Crystals that contain aluminium and their formation energy and density

Listed here are 13 crystals that contain aluminium with their formation energy and density. The values come from calculations with PBE, run in Quantum ESPRESSO 7.5.

| crystal | structure | formation energy (eV/atom) | density (g/cm³) |
|---|---|---|---|
| AlB3SbP3 | Amm2 | 0.1526 | 3.7 |
| AlGaBi2 | P3m1 | 0.0507 | 6.4 |
| Al4W | I4/m | -0.1088 | 6.3 |
| InAlSb2 | R3m | -0.1342 | 4.8 |
| AlAu3 | Cu3Au type | -0.1860 | 14.9 |
| TiAl | Pmmm | -0.2010 | 3.7 |
| Al3Ni | R-3m | -0.2259 | 4.0 |
| Al2Ga4Sb3P3 | Pmm2 | -0.2550 | 4.4 |
| AlCu2Rh | P4/mmm | -0.4389 | 8.3 |
| Al3CuIr | P3m1 | -0.5853 | 7.2 |
| ScAlInN3 | Imm2 | -0.8096 | 5.7 |
| Y2Sc2AlInN6 | C2 | -1.2445 | 5.5 |
| AlAsO4 | P3_121 | -1.9056 | 3.2 |

Between AlAsO4, at 3.2 g/cm³, and AlAu3, at 14.9 g/cm³, lie all other densities of the table. Across these crystals, formation energies and densities vary without evident connection.